**Progress table: maximum atomic spin moment, density of states near the Fermi level and degree of spin polarisation near the Fermi level of crystals that contain oxygen**

In this round I calculated maximum atomic spin moment, density of states near the Fermi level and degree of spin polarisation near the Fermi level for 11 crystals that contain oxygen using VASP 6.6.1 with LAK, and I list the values here. Before these calculations, the structures had been relaxed with r2SCAN. The mean atomic mass column is taken from the formulas and not from any of the runs.

| crystal | max. spin moment of an atom (μB) | DOS within 0.2 eV of the Fermi level (states/eV per atom) | degree of spin polarisation (%) | mean atomic mass (u) |
|---|---|---|---|---|
| Sr2TaFeO6 (P4/mmm) | 4.1 | 0.105 | 62.5 | 50.80 |
| Sr2TaRuO6 (P4/mmm) | 0.8 | 0.195 | 87.3 | 55.33 |
| BaYFe2O5 (P4/mmm) | 4.0 | 0.129 | 88.5 | 46.44 |
| FeRuBi2O6 (C2/m) | 4.1 | 0.268 | 98.4 | 67.09 |
| KLaRu2O6 (Imm2) | 1.4 | 0.261 | 99.3 | 47.61 |
| KRu2BiO6 (Imm2) | 1.4 | 0.292 | 99.6 | 54.62 |
| FeRuBi2O6 (Cm) | 4.1 | 0.218 | 99.9 | 67.09 |
| Sr2HfRuO6 (I4/m) | 1.4 | 0.295 | 100.0 | 55.08 |
| HfVO4 (R-3m) | 1.2 | 0.471 | 100.0 | 48.90 |
| VMnO3 (R3c) | 4.2 | 0.602 | 100.0 | 30.78 |
| Sr2MgReO6 (I4/m) | 0.9 | 0.319 | 100.0 | 48.17 |

- The density of states near the Fermi level ranges from 0.105 states/eV per atom for Sr2TaFeO6 to 0.602 states/eV per atom for VMnO3.
- As far as I can see, the density of states near the Fermi level tends to follow the degree of spin polarisation near the Fermi level: where the degree of spin polarisation near the Fermi level is higher, the density of states near the Fermi level is usually higher too.
- I note an exception in FeRuBi2O6 (Cm) compared with FeRuBi2O6 (C2/m): its degree of spin polarisation near the Fermi level is higher (99.9 % versus 98.4 %), while its density of states near the Fermi level is lower (0.218 states/eV per atom versus 0.268 states/eV per atom).
- Averaged over the 4 crystals that contain iron, the density of states near the Fermi level is 0.180 states/eV per atom. For the rest it is 0.348 states/eV per atom.
- I compared KLaRu2O6 and VMnO3, whose degree of spin polarisation near the Fermi level is almost the same at 99.3 % and 100.0 %. Their density of states near the Fermi level, however, is clearly different, 0.261 states/eV per atom for the first and 0.602 states/eV per atom for the second.